## Point defects in crystals that contain phosphorus and their calculated change in volume per atom and distance to the site's neighbours

Listed here are 8 point defects in crystals that contain phosphorus together with their change in volume per atom and distance to the site's neighbours, which were computed with PBEsol using GPAW.

| crystal | crystal structure | defect | change in volume (%) | mean distance to neighbours (Å) |
|---|---|---|---|---|
| Nb2PC | P6_3/mmc | Ta-doped, cell of 32 atoms | 0.0 | 2.1963 |
| Al2InP3 | P3m1 | Ge-doped, cell of 24 atoms | 0.2 | 2.4283 |
| NbP | I4_1md | 10% Se | 1.0 | 2.5724 |
| Al2InAsP2 | P3m1 | Pb-doped, cell of 24 atoms | 1.7 | 2.6645 |
| Al3In3AsP5 | P3m1 | Pb-doped, cell of 48 atoms | 0.7 | 2.6832 |
| AlInAsP | Pm | Pb-doped, cell of 24 atoms | 1.6 | 2.7010 |
| In3SbP2 | P3m1 | Te-doped, +2% biaxial strain in the (0001) plane, cell of 24 atoms | 0.4 | 2.8788 |
| Cs2P3 | Fmmm | K-doped, cell of 30 atoms | -1.2 | 3.4732 |

No consistent pattern links the change in volume per atom to the distance to the site's neighbours among the crystals listed. Among the entries, Pb-doped Al2InAsP2 has the largest change in volume per atom at 1.7 %, while K-doped Cs2P3 has the smallest, at -1.2 %.